Given below are mean nearest-neighbour distance and density of states near the Fermi level of 21 crystals of two elements, as calculated with WC using GPAW 26.7.0.

| crystal | structure | mean nearest-neighbour distance (Å) | DOS within 0.2 eV of the Fermi level (states/eV per atom) |
|---|---|---|---|
| ZrCo2 | cubic Laves | 2.5498 | 1.26 |
| NbS | zinc blende | 2.3566 | 1.22 |
| CoAg | P4/mmm | 2.6466 | 1.20 |
| TiMo | Cmmm | 2.6452 | 1.17 |
| CrFe3 | R-3m | 2.4244 | 1.14 |
| OsMo3 | Pm-3n | 2.5476 | 1.03 |
| Ti3Au | Pm-3n | 2.6004 | 0.97 |
| ZrIr2 | cubic Laves | 2.7500 | 0.94 |
| NbCu | CsCl type | 2.6790 | 0.66 |
| YIr2 | cubic Laves | 2.8057 | 0.60 |
| RuO2 | rutile | 1.9313 | 0.57 |
| MgPd | CsCl type | 2.7287 | 0.43 |
| TiSi2 | Fddd | 2.5282 | 0.37 |
| Hg2C | antifluorite | 2.5829 | 0.32 |
| MgAu3 | Cu3Au type | 2.8997 | 0.32 |
| Al5Mo | R32 | 2.7146 | 0.26 |
| Si3C | P3m1 | 2.0224 | 0.23 |
| Ga3Pt2 | P-3m1 | 2.5332 | 0.23 |
| Hg2O | Pn-3m | 2.2273 | 0.22 |
| Pd2Si | P-62m | 2.4615 | 0.21 |
| LuBi | rock salt | 3.0695 | 0.15 |

Of all entries, LuBi has the largest mean nearest-neighbour distance (3.0695 Å) and RuO2 the smallest (1.9313 Å). The mean nearest-neighbour distance and the density of states near the Fermi level appear unrelated here. Similar mean nearest-neighbour distance does not imply similar density of states near the Fermi level, as shown by ZrIr2 (2.7500 Å, 0.94 states/eV per atom) and Al5Mo (2.7146 Å, 0.26 states/eV per atom).